For 9 crystals that contain indium, effective electron mass, mean nearest-neighbour distance and density were computed. The method was rev-vdW-DF2, and the program was CP2K. The table shows the results.

\begin{tabular}{lrrrr}
\hline
crystal & structure & electron mass (mₑ) & mean nearest-neighbour distance (Å) & density (g/cm³) \\
\hline
Al2Ga3InN6 & P31m & 0.19 & 1.947 & 5.3 \\
YInN2 & R-3m & 0.16 & 2.401 & 7.0 \\
AlGaInN3 & P2\_1 & 0.18 & 1.958 & 5.6 \\
Al2In2SbP3 & Amm2 & 0.09 & 2.488 & 4.0 \\
Al3GaInSb5 & Cm & 0.03 & 2.708 & 4.6 \\
InAlN2 & P3m1 & 0.12 & 1.966 & 5.3 \\
InP & zinc blende & 0.03 & 2.578 & 4.6 \\
Ga2InP3 & I-4m2 & 0.07 & 2.424 & 4.3 \\
Sc2Al2InN5 & C2/m & 0.54 & 2.131 & 5.2 \\
\hline
\end{tabular}

YInN2 has the highest density in the table, 7.0 g/cm³. The lowest density belongs to Al2In2SbP3, with 4.0 g/cm³. Crystals with a larger mean nearest-neighbour distance mostly have a lower density. YInN2 does not follow this. Its mean nearest-neighbour distance is larger than that of Al2Ga3InN6, 2.401 Å against 1.947 Å. Yet its density is higher: 7.0 g/cm³ against 5.3 g/cm³. YInN2 and Ga2InP3 almost match in mean nearest-neighbour distance (2.401 Å, 2.424 Å). In density they differ clearly (7.0 g/cm³, 4.3 g/cm³).